Table of density of states near the Fermi level and work function for films that contain tungsten

The values in this table are density of states near the Fermi level and work function for 11 films that contain tungsten, calculated in SIESTA 5.4.2 at the LDA level. Before these calculations, the structures had been relaxed with a different method, PBE.

| crystal | crystal structure | film | DOS within 0.2 eV of the Fermi level (states/eV per atom) | work function (eV) |
|---|---|---|---|---|
| W2MoSi6(001) | Immm | 4.8 Å | 0.903 | 4.989 |
| TiWSi2(010) | P-6m2 | 4.5 Å | 0.975 | 3.739 |
| CoWP(010) | Pnma | 5.6 Å | 0.943 | 4.969 |
| TaW3(0001) | R-3m | 5.6 Å | 0.954 | 3.865 |
| Al2WMoSi2(100) | – | 8 Å, Al at the surface | 0.785 | 3.249 |
| MgW(100) | Cmmm | 6.7 Å | 0.965 | 3.302 |
| WPb2(0001) | P6_222 | 10.2 Å | 0.894 | 4.278 |
| W5Mo(010) | Cmmm | 6.7 Å | 0.874 | 4.825 |
| TiVWN3(010) | Amm2 | 8.5 Å | 0.543 | 4.094 |
| AgW2(11-20) | CdI2 type | 11.6 Å | 0.815 | 4.978 |
| ZrHfWN3(010) | Imm2 | 8.9 Å | 0.378 | 2.819 |

The work function does not say much about the density of states near the Fermi level here. The two do not follow any clear pattern.